### Table of mean nearest-neighbour distance and density for crystals that contain bismuth

The mean nearest-neighbour distance and density in this table belong to 14 crystals that contain bismuth and result from calculations with PBEsol in VASP. The mean atomic mass is not a result of the calculations. It follows directly from the formula.

```
crystal,mean nearest-neighbour distance (Å),mean atomic mass (u),density (g/cm³)
Cs2AgBiSb2 (P-4m2),3.287,137.70,6.022
Y2BiSb (R-3m),3.077,127.14,7.168
GaIn3Bi4 (Pmm2),3.066,156.26,9.164
AgBiTe2 (P4/mmm),3.058,143.01,8.290
NaBiTe2 (Fdd2),3.029,121.79,6.363
SiPbBi2 (P3m1),2.961,163.31,8.203
NaBiSe2 (P4/mmm),2.872,97.48,6.390
Al2InBi3 (I-4m2),2.781,132.62,6.498
AgBiS2 (I4_1/amd),2.767,95.24,7.377
Ga4BiSb3 (Pmm2),2.658,106.64,6.044
LuBi2ClO4 (P4/mmm),2.373,86.55,8.944
ScSn2BiO6 (P4/mmm),2.184,58.73,6.967
ScAlBi2O6 (P4/mmm),2.061,58.59,8.216
Li4TaNb2BiO12 (C2),1.986,39.77,5.266
```

Of all entries, Cs2AgBiSb2 shows the largest mean nearest-neighbour distance (3.287 Å) and Li4TaNb2BiO12 the smallest (1.986 Å). As the mean nearest-neighbour distance rises, the mean atomic mass tends to rise too. The tendency breaks for Y2BiSb and SiPbBi2. With 3.077 Å against 2.961 Å, the mean nearest-neighbour distance of Y2BiSb is larger, yet its mean atomic mass (127.14 u) is lower than that of SiPbBi2 (163.31 u).